### Calculated formation energy and minimum direct gap of crystals that contain tellurium

The table lists 13 crystals that contain tellurium with their formation energy and minimum direct gap. All values were calculated with PBE+D3 in CP2K.

```
crystal,structure,formation energy (eV/atom),minimum direct gap (eV)
Ca4Te3Se,P-4m2,-1.50,2.406
MgTe,rock salt,-0.85,2.185
TeO2,P4_32_12,-0.82,2.532
MgZnTe2,Cm,-0.67,1.382
MgCd2Te3,I-4m2,-0.55,1.187
Ga2TeSe,R3m,-0.48,0.431
GaTe,P-6m2,-0.39,0.385
NaTlSb2Te4,C2/m,-0.38,0.699
GaTe,P6_3/mmc,-0.37,0.404
Zn3HgTe4,P3m1,-0.34,0.460
HgPbTe2,P3m1,-0.21,0.541
Sb4Te3Se2S,Cm,-0.21,0.162
Sb2Te2S,R3m,-0.15,0.414
```

The largest minimum direct gap in the table belongs to TeO2, at 2.532 eV. The smallest belongs to Sb4Te3Se2S, at 0.162 eV. A higher formation energy tends to go with a smaller minimum direct gap. The rule does not hold for every pair. HgPbTe2 and GaTe (P-6m2) form an exception. The formation energy of HgPbTe2 is −0.21 eV/atom, against −0.39 eV/atom for GaTe (P-6m2). The minimum direct gap of HgPbTe2 is 0.541 eV, which is larger than the 0.385 eV of GaTe (P-6m2).